Calculation of net spin moments per atom for crystals that contain carbon

The net spin moments per atom of 10 crystals that contain carbon have been calculated with LAK, using VASP 6.6.1. The results are collected in the following table. All calculations were performed on structures previously relaxed with PBE. The mean atomic mass is included for reference and follows from the formula rather than from the calculations.

| crystal | structure | net moment per atom (μB) | mean atomic mass (u) |
|---|---|---|---|
| Mn3SnC | P-4m2 | 0.00 | 59.1 |
| NiCO3 | R-3c | 0.00 | 23.7 |
| CeB2C2 | P4/mbm | 0.21 | 37.2 |
| TmAg2B2C | I4/mmm | 0.25 | 69.7 |
| PrCu3C2 | P6/mmm | 0.37 | 59.3 |
| CoBC | P-6m2 | 0.65 | 27.3 |
| Al2Fe3Mo3C2 | P-4m2 | 0.78 | 53.3 |
| FeBC | P6_3mc | 1.00 | 26.2 |
| Mn3SnC | Pm-3m | 1.76 | 59.1 |
| Fe4C | Pm-3m | 2.16 | 47.1 |

No consistent trend of the mean atomic mass with the net spin moment per atom could be identified in the table. Averaged over the 3 crystals that contain iron, the net spin moment per atom is 1.31 μB, while the remaining crystals average 0.46 μB.